Computed values of band gaps for crystals of space group I-4m2

The following table contains calculated band gaps for 10 crystals of space group I-4m2. The calculations used HSE06+D3(BJ) as implemented in VASP 6.6.1. These calculations used structures relaxed in advance with PBE. The mean atomic mass is not a result of the calculations. It follows from the chemical formula.

| crystal | band gap (eV) | mean atomic mass (u) |
|---|---|---|
| GaIn2As2P | 0.66 | 80.03 |
| GaIn2As3 | 0.32 | 87.35 |
| Cd5Te2SeS2 | 1.23 | 96.03 |
| Al2Ga3N5 | 3.58 | 33.32 |
| GaIn2P3 | 1.48 | 65.38 |
| Al5As2P3 | 2.19 | 37.77 |
| In2BAs2P | 0.51 | 70.21 |
| Al5Sb3As2 | 1.80 | 65.00 |
| AlIn2As2P | 1.25 | 72.91 |
| GaSb | 0.00 | 95.74 |

Where the mean atomic mass is higher, the band gap is mostly smaller. Contrary to this tendency, the band gap of Cd5Te2SeS2 (1.23 eV) is larger than that of GaIn2As3 (0.32 eV), even though the mean atomic mass of Cd5Te2SeS2 (96.03 u) is higher than that of GaIn2As3 (87.35 u).